# Results for crystals of space group Amm2: density of states near the Fermi level and volume per atom

Calculations with PBEsol in the unnamed code gave the density of states near the Fermi level and volume per atom of 10 crystals of space group Amm2. These values are collected in the table.

| crystal | DOS within 0.2 eV of the Fermi level (states/eV per atom) | volume per atom (Å³) |
|---|---|---|
| Si7C | 0.11 | 17.3 |
| MgCuH3F | 0.09 | 9.9 |
| Hf2TiMoN2 | 0.54 | 13.5 |
| V6BC3 | 0.51 | 9.1 |
| HfTi3CN3 | 0.34 | 10.0 |
| V2WCN2 | 0.15 | 9.1 |
| WMoO5 | 0.30 | 13.0 |
| Al3NiCuRh | 0.36 | 13.0 |
| Ta3Nb2N5 | 0.07 | 10.6 |
| VWO5 | 0.39 | 12.4 |

The table shows no clear relation between the volume per atom and the density of states near the Fermi level. These calculations do not tell whether each crystal can be made. Some of them are only hypothetical.